Densities of states near the Fermi level of crystals that contain copper

This table holds calculated values of densities of states near the Fermi level for 13 crystals that contain copper. The calculations used PBE and were run in GPAW. All crystals entered the calculations in structures previously relaxed with PBEsol. Unlike the other columns, the mean atomic mass comes from the formula and not from the calculations.

| crystal | structure | DOS within 0.2 eV of the Fermi level (states/eV per atom) | mean atomic mass (u) |
|---|---|---|---|
| Al2CuPt | P2_1 | 0.257 | 78.1 |
| CuSn4 | Ccce | 0.426 | 107.7 |
| Mn2CuAgSb2 | P-4m2 | 0.523 | 87.5 |
| MgAl2Cu | Cmcm | 0.282 | 35.5 |
| ZrCu | R-3m | 1.044 | 77.4 |
| CdCu3O4 | Pm-3m | 0.708 | 45.9 |
| Ni4CuAgSn2 | R-3m | 0.521 | 80.5 |
| Co3Cu3W2 | Amm2 | 0.874 | 91.9 |
| Cu2SnBi | Pmmn | 0.387 | 113.7 |
| KNbCuN2 | P-4m2 | 0.528 | 44.7 |
| NiCu3 | P-6m2 | 0.506 | 62.3 |
| TlCu2Se2 | I4/mmm | 0.456 | 97.9 |
| Cu6SnPb | Pmm2 | 0.271 | 88.4 |

- The density of states near the Fermi level spans from 0.257 states/eV per atom for Al2CuPt to 1.044 states/eV per atom for ZrCu.
- Sorting the crystals by mean atomic mass gives no recognizable pattern in the density of states near the Fermi level.
- Al2CuPt and ZrCu have nearly the same mean atomic mass, 78.1 u and 77.4 u, but clearly different densities of states near the Fermi level, 0.257 states/eV per atom and 1.044 states/eV per atom.

A calculation of this kind does not establish that a crystal can be made. Several of the crystals listed exist only on paper.